Crystals of two elements: degree of spin polarisation near the Fermi level and maximum atomic spin moment

Calculations with AM05 in VASP give the degree of spin polarisation near the Fermi level and maximum atomic spin moment of the 11 crystals of two elements listed here. The crystal structures had been relaxed with PBE before these calculations.

| crystal | structure | degree of spin polarisation (%) | max. spin moment of an atom (μB) |
|---|---|---|---|
| CoPd | C2/m | 78 | 1.913 |
| Fe4C | P-43m | 63 | 2.109 |
| Fe4C | Pm-3m | 75 | 3.036 |
| Fe3Pd | Cu3Au type | 75 | 2.732 |
| Fe3N | P6_322 | 49 | 2.081 |
| Co3Mo | P6_3/mmc | 8 | 0.344 |
| Fe5W3 | Im-3m | 35 | 2.437 |
| Fe5Co3 | Im-3m | 26 | 2.690 |
| Ni3Pd | P4/mmm | 78 | 0.709 |
| Co3N | P6_322 | 53 | 0.976 |
| Fe4N | P-43m | 43 | 2.160 |

In this table, the maximum atomic spin moment and the degree of spin polarisation near the Fermi level show no clear relation to each other.